For 13 point defects in crystals that contain bismuth, the change in volume per atom and distance to the site's neighbours were computed with MACE 0.3.16 using MACE-MPA-0+D3(BJ). The values are collected in the table below.

```json
[
  {"crystal": "BiTeI", "crystal structure": "P6_3mc", "defect": "Se-doped, cell of 24 atoms", "change in volume (%)": -0.402, "mean distance to neighbours (Å)": 2.940},
  {"crystal": "Cs2AgBiBr6", "crystal structure": "Fm-3m", "defect": "Cd-doped, cell of 40 atoms", "change in volume (%)": 0.974, "mean distance to neighbours (Å)": 2.797},
  {"crystal": "BiSBr", "crystal structure": "Pnma", "defect": "25% Te", "change in volume (%)": -1.318, "mean distance to neighbours (Å)": 3.124},
  {"crystal": "Bi2Se3", "crystal structure": "R-3m", "defect": "16.7% Cl", "change in volume (%)": 0.415, "mean distance to neighbours (Å)": 3.171},
  {"crystal": "Bi2S3", "crystal structure": "R-3m", "defect": "8.33% Sb", "change in volume (%)": 1.919, "mean distance to neighbours (Å)": 2.994},
  {"crystal": "Bi2Sb2Te5S", "crystal structure": "Pm", "defect": "As-doped, cell of 40 atoms", "change in volume (%)": -0.165, "mean distance to neighbours (Å)": 2.811},
  {"crystal": "BiSbTe2Se", "crystal structure": "R3m", "defect": "14.3% Sn, +2.4% biaxial strain in the (0001) plane", "change in volume (%)": 0.096, "mean distance to neighbours (Å)": 3.059},
  {"crystal": "Bi3Te2Se", "crystal structure": "P3m1", "defect": "25% S", "change in volume (%)": -0.734, "mean distance to neighbours (Å)": 2.825},
  {"crystal": "ScAlBi2O6", "crystal structure": "R3", "defect": "Ge-doped, cell of 30 atoms", "change in volume (%)": -0.555, "mean distance to neighbours (Å)": 2.288},
  {"crystal": "Bi2Sb2Te3S3", "crystal structure": "R3m", "defect": "Sn-doped, cell of 30 atoms", "change in volume (%)": -0.979, "mean distance to neighbours (Å)": 2.848},
  {"crystal": "Bi2S2O", "crystal structure": "P4/nmm", "defect": "12.5% P", "change in volume (%)": -0.160, "mean distance to neighbours (Å)": 2.512},
  {"crystal": "BiSb3Te3S3", "crystal structure": "R3m", "defect": "Sn-doped, cell of 30 atoms", "change in volume (%)": -0.086, "mean distance to neighbours (Å)": 2.841},
  {"crystal": "La3Au3Bi4", "crystal structure": "I-43d", "defect": "Ni-doped, cell of 40 atoms", "change in volume (%)": -0.974, "mean distance to neighbours (Å)": 2.901}
]
```

Ordering the crystals by distance to the site's neighbours does not bring any clear order into their values of change in volume per atom.